### Calculated minimum direct gaps for crystals that contain chlorine

Below you'll find the minimum direct gaps of 12 crystals that contain chlorine. Everything was calculated in VASP at the SCAN level. The geometries come from an earlier relaxation with r2SCAN. The mean atomic mass is fixed by the formula alone and isn't an output of the calculations.

| crystal | structure | minimum direct gap (eV) | mean atomic mass (u) |
|---|---|---|---|
| AuCl | I4_1/amd | 1.92 | 116.21 |
| Ba2PCl | R-3m | 1.44 | 85.27 |
| CsCl | CsCl type | 5.91 | 84.18 |
| Ba2NCl | R-3m | 1.25 | 81.03 |
| Ag2PtCl6 | Fm-3m | 1.73 | 69.28 |
| Rb2PdCl6 | Fm-3m | 1.50 | 54.45 |
| SrCl2 | fluorite | 5.97 | 52.84 |
| K2SnCl6 | P2_1/c | 3.31 | 45.51 |
| K2SnCl6 | P4/mnc | 3.17 | 45.51 |
| K2SnCl6 | Fm-3m | 2.90 | 45.51 |
| CaCl2 | fluorite | 5.38 | 36.99 |
| Ca4CCl4 | I4/mmm | 1.11 | 34.90 |

The largest minimum direct gap in the table belongs to SrCl2, at 5.97 eV, and the smallest to Ca4CCl4, at 1.11 eV. If you try to line up mean atomic mass against minimum direct gap here, no pattern really shows up. Ba2PCl and CsCl have nearly the same mean atomic mass, 85.27 u and 84.18 u, but their minimum direct gap differs clearly: 1.44 eV against 5.91 eV.